Films that contain nickel: mean nearest-neighbour distance and surface energy

For 15 films that contain nickel, the table reports the mean nearest-neighbour distance and surface energy. These are calculated values: UPET was used with PET-OMat-S throughout.

| crystal | crystal structure | film | mean nearest-neighbour distance (Å) | surface energy (J/m²) |
|---|---|---|---|---|
| NiPdBi2(10-10) | P-3m1 | 7.4 Å | 2.6791 | 0.7 |
| NiPt(110) | P4/mmm | 15.4 Å | 2.6176 | 2.1 |
| Ni2AgAu(010) | C2/m | 8.3 Å | 2.5440 | 1.2 |
| LaNiSi(100) | I4_1md | 6.3 Å | 2.5403 | 1.2 |
| Al3Ni2Pt(010) | Cmmm | 12.3 Å | 2.5177 | 1.5 |
| FeCoNi2(110) | Pmm2 | 8.1 Å | 2.4411 | 2.1 |
| FeNi(11-20) | R-3m | 4.9 Å | 2.4186 | 2.3 |
| Al6CoNiCu2(11-20) | P3m1 | 6.1 Å | 2.4150 | 1.5 |
| Al5Ni2(100) | C2/m | 4.4 Å | 2.4032 | 1.1 |
| Fe5Co4Ni(110) | P4/mmm | 4.0 Å | 2.3743 | 2.1 |
| TiNiSi4(11-20) | R-3m | 9.1 Å | 2.3541 | 1.4 |
| Ni2SiGe(110) | Pmm2 | 11.4 Å | 2.3532 | 0.8 |
| CoNiSiGe(010) | Pmn2_1 | 15.9 Å | 2.3167 | 1.8 |
| CoNiSi4(101) | P4/mmm | 6.2 Å | 2.2946 | 1.3 |
| LuNi2B2C(100) | I4/mmm | 3.5 Å | 1.7881 | 2.1 |

- The surface energy ranges from 0.7 J/m² for NiPdBi2(10-10) to 2.3 J/m² for FeNi(11-20).
- In this table, the surface energy and the mean nearest-neighbour distance show no clear relation to each other.
- The mean surface energy is 2.2 J/m² for the 3 crystals that contain iron and 1.4 J/m² for all the others.